Crystals that contain chromium, calculated Young's modulus, Debye temperature and density

The table lists the Young's modulus, Debye temperature and density of 6 crystals that contain chromium, calculated with PBEsol in VASP 6.6.1.

| crystal | Young's modulus (GPa) | elastic Debye temperature (K) | density (g/cm³) |
|---|---|---|---|
| TiCr3N4 (Pm-3m) | 397.2 | 813.1 | 6.170 |
| Cr4CN3 (Pm-3m) | 348.8 | 742.0 | 6.592 |
| Nb2Cr2CN (P4mm) | 436.0 | 695.9 | 7.883 |
| SrCrO3 (cubic perovskite) | 283.7 | 662.6 | 5.745 |
| Cr2Ga (I4/mmm) | 274.1 | 529.7 | 7.956 |
| CrMo (CsCl type) | 313.4 | 505.4 | 9.243 |

Range of the density: from 5.745 g/cm³ for SrCrO3 to 9.243 g/cm³ for CrMo. In most cases, the crystal with the higher Debye temperature has the lower density. An exception: the Debye temperature of Cr4CN3 is higher than that of SrCrO3 (742.0 K against 662.6 K), but its density is higher (6.592 g/cm³ against 5.745 g/cm³).